## Effective hole mass and minimum direct gap across crystals that contain gallium

Let's look at 16 crystals that contain gallium. We use SIESTA with PBEsol to calculate their effective hole mass and minimum direct gap, and the table sums them up. One column is not a calculated result: the mean atomic mass, which we read off the formula.

| crystal | hole mass (mₑ) | minimum direct gap (eV) | mean atomic mass (u) |
|---|---|---|---|
| Ga5InAs4P2 (R3) | 0.124 | 0.55 | 68.8 |
| AlGa2Sb2P (I-4m2) | 0.115 | 0.56 | 73.5 |
| Ga3InN4 (P3m1) | 0.370 | 0.68 | 47.5 |
| AlGa3InN5 (R3m) | 0.469 | 0.79 | 42.1 |
| AlGa3InP5 (R3m) | 0.266 | 1.07 | 50.6 |
| Y3GaN4 (Pm) | 0.589 | 1.17 | 49.1 |
| Al3Ga2As2P3 (R3m) | 0.234 | 1.39 | 46.3 |
| Ga3InP4 (P-4m2) | 0.206 | 1.47 | 56.0 |
| Sc4Ga3N7 (Cm) | 0.449 | 1.48 | 34.8 |
| AlGa3P4 (Cm) | 0.236 | 1.74 | 45.0 |
| Ga2S3 (Cc) | 0.709 | 1.87 | 47.1 |
| Al2Ga3InN6 (Cm) | 0.540 | 1.87 | 38.5 |
| Li3GaO3 (R32) | 2.181 | 2.12 | 19.8 |
| ScGa2InO6 (P-3m1) | 2.027 | 2.26 | 39.5 |
| GaAl3N4 (C2/m) | 0.657 | 2.89 | 25.8 |
| Al2GaBN4 (I-4) | 0.628 | 2.99 | 23.8 |

Al2GaBN4 has the largest minimum direct gap in the table, 2.99 eV, and Ga5InAs4P2 has the smallest, 0.55 eV. Mean atomic mass and minimum direct gap tend to pull in opposite directions here: a higher mean atomic mass usually comes with a smaller minimum direct gap.

One exception shows up with Ga3InP4 and AlGa3InN5: Ga3InP4 has the higher mean atomic mass (56.0 u against 42.1 u), and still its minimum direct gap is larger, 1.47 eV against 0.79 eV. Another pair that doesn't fit is Ga2S3 and Sc4Ga3N7. If you put their numbers side by side, the mean atomic mass is 47.1 u for Ga2S3 and 34.8 u for Sc4Ga3N7, so Ga2S3 has the higher mean atomic mass. The minimum direct gap, though, is 1.87 eV for Ga2S3 and 1.48 eV for Sc4Ga3N7, which makes it larger for Ga2S3. Averaging the minimum direct gap over the 6 crystals that contain phosphorus gives 1.13 eV. Over the remaining crystals it gives 1.81 eV.